I calculated the mean nearest-neighbour distance and surface energy of 7 films with (111) faces with PET-OMat-S, running UPET, and set out the values in the table below.

\begin{tabular}{lrrrr}
\hline
crystal & crystal structure & film & mean nearest-neighbour distance (Å) & surface energy (J/m²) \\
\hline
Au(111) & fcc & 11.8 Å & 2.93 & 0.626 \\
VPt3(111) & Cu3Au type & 13.6 Å & 2.69 & 1.564 \\
HfRh3(111) & Cu3Au type & 4.5 Å & 2.66 & 1.966 \\
Mo(111) & bcc & 7.3 Å & 2.58 & 3.067 \\
MnNi3(111) & Cu3Au type & 8.1 Å & 2.49 & 2.059 \\
Co(111) & fcc & 10.1 Å & 2.45 & 2.065 \\
Fe(111) & bcc & 6.4 Å & 2.38 & 2.778 \\
\hline
\end{tabular}

There is a tendency, though not a strict one, for the mean nearest-neighbour distance to decrease as the surface energy increases. I note an exception in Mo(111) and Co(111). Although Mo(111) has a higher surface energy (3.067 J/m²) than Co(111) (2.065 J/m²), its mean nearest-neighbour distance of 2.58 Å is larger than the 2.45 Å found for Co(111).